For 7 crystals that contain fluorine, band gap on the k-point mesh and maximum atomic spin moment were computed with r2SCAN, using VASP, and are collected below. No relaxation was part of these runs. The structures had already been relaxed with PBE+U. Gaps under 0.1 eV are given as zero.

\begin{tabular}{lrrr}
\hline
crystal & structure & gap on the k-point mesh (eV) & max. spin moment of an atom (μB) \\
\hline
LiGaCoF6 & P321 & 2.01 & 2.78 \\
Li3VF6 & P2\_1/c & 1.07 & 1.86 \\
NiSb2F12 & I-42d & 2.76 & 1.81 \\
CrAgPtF6 & P31c & 1.65 & 2.90 \\
Li2MnCrF7 & Imma & 1.43 & 4.60 \\
Mn2CuF6 & P4\_2/mnm & 0.00 & 4.56 \\
K4MnZn3F12 & R-3m & 2.66 & 4.61 \\
\hline
\end{tabular}

No clear relation between maximum atomic spin moment and band gap on the k-point mesh shows up in this table.